The table lists the change in volume per atom, maximum atomic spin moment and distance to the site's neighbours of 9 iron-doped crystals, calculated with r2SCAN+rVV10 in the unnamed plane-wave code.

```
crystal   crystal structure                                                                 defect  change in volume (%)  max. spin moment of an atom (μB)  mean distance to neighbours (Å)
GaSe               P6_3/mmc                                             Fe-doped, cell of 32 atoms                -0.113                             3.651                           2.4294
MoP                 WC type                                             Fe-doped, cell of 36 atoms                -0.533                             2.305                           2.4101
MoS2               P6_3/mmc  Fe-doped, +0.75% biaxial strain in the (0001) plane, cell of 24 atoms                -0.527                             2.341                           2.3428
BaZrO3     cubic perovskite                                             Fe-doped, cell of 40 atoms                -2.169                             3.431                           2.0069
GaN                wurtzite                                             Fe-doped, cell of 48 atoms                 0.161                             3.605                           1.9627
InGaZnO4                R3m                                             Fe-doped, cell of 49 atoms                 0.259                             3.946                           1.9548
SrCuO2               P4/mmm                                             Fe-doped, cell of 32 atoms                 0.418                             2.918                           1.8837
BaNiO2                 Cmcm                                             Fe-doped, cell of 32 atoms                 0.329                             2.381                           1.8607
Y2Si2O7                C2/m                                             Fe-doped, cell of 33 atoms                 1.584                             3.047                           1.7637
```

On the whole, the distance to the site's neighbours falls as the change in volume per atom rises, though the trend admits exceptions. Fe-doped GaSe has a larger change in volume per atom than Fe-doped BaZrO3 (-0.113 % against -2.169 %), yet its distance to the site's neighbours is larger, at 2.4294 Å against 2.0069 Å. The change in volume per atom is largest for Fe-doped Y2Si2O7, with 1.584 %, and smallest for Fe-doped BaZrO3, with -2.169 %.